## Substitution energy, change in volume per atom and density of states near the Fermi level of point defects in crystals that contain palladium

Below are the substitution energy, change in volume per atom and density of states near the Fermi level for 19 point defects in crystals that contain palladium. All values were calculated with r2SCAN using the unnamed code.

| crystal | crystal structure | defect | substitution energy (eV) | change in volume (%) | DOS within 0.4 eV of the Fermi level (states/eV per atom) |
|---|---|---|---|---|---|
| Ti2Pd | I4/mmm | Pt-doped, cell of 27 atoms | −1.0 | −0.1 | 0.7 |
| CaPd5 | P6/mmm | Au-doped, cell of 36 atoms | −0.3 | 0.5 | 0.8 |
| BaPd2As2 | I4/mmm | Sr-doped, cell of 25 atoms | 0.0 | −1.4 | 0.4 |
| Co2PdPtSi4 | Pm | Ni-doped, cell of 32 atoms | 0.0 | 0.2 | 0.2 |
| AgPd2Sn | P4/mmm | Pt-doped, cell of 32 atoms | 0.1 | 0.1 | 0.5 |
| ScPd6Sb | P4/mmm | Ge-doped, cell of 32 atoms | 0.3 | −1.0 | 0.4 |
| CuPdSi2Ge2 | R3m | Sb-doped, cell of 24 atoms | 0.3 | 3.2 | 0.3 |
| Pd2Si | P-62m | Ni-doped, cell of 27 atoms | 0.3 | −1.2 | 0.2 |
| LiPd2Sn | Heusler | Zn-doped, cell of 32 atoms | 0.4 | 0.4 | 0.4 |
| TaPd3 | I4/mmm | Au-doped, cell of 36 atoms | 0.5 | 0.4 | 0.4 |
| NiPdSi2 | Pmn2_1 | In-doped, cell of 32 atoms | 0.5 | 2.0 | 0.3 |
| PdTe | NiAs type | P-doped, cell of 32 atoms | 0.6 | −1.5 | 0.5 |
| InPd3 | I4/mmm | Pb-doped, cell of 32 atoms | 0.8 | 0.6 | 0.4 |
| Au2PdSn3 | R-3c | Ni-doped, cell of 24 atoms | 0.8 | −1.2 | 0.4 |
| In3Pd2 | P-3m1 | Pb-doped, cell of 30 atoms | 0.9 | 0.9 | 0.3 |
| NiPdSi | P-62m | Cu-doped, cell of 27 atoms | 1.8 | 0.3 | 0.4 |
| V2AuPdS4 | P-3m1 | Mn-doped, cell of 32 atoms | 2.0 | −0.8 | 0.4 |
| ZrPd7As2 | I4/mmm | Nb-doped, cell of 50 atoms | 2.1 | −0.3 | 0.5 |
| CoPdIr2Si8 | Cmmm | Cu-doped, cell of 24 atoms | 2.1 | −0.9 | 0.2 |

No clear connection between change in volume per atom and density of states near the Fermi level appears among the crystals listed. Of all the crystals listed, Sb-doped CuPdSi2Ge2 has the largest change in volume per atom (3.2 %) and P-doped PdTe the smallest (−1.5 %).

All defects here are neutral. Their energies refer to atoms exchanged with the pure elements.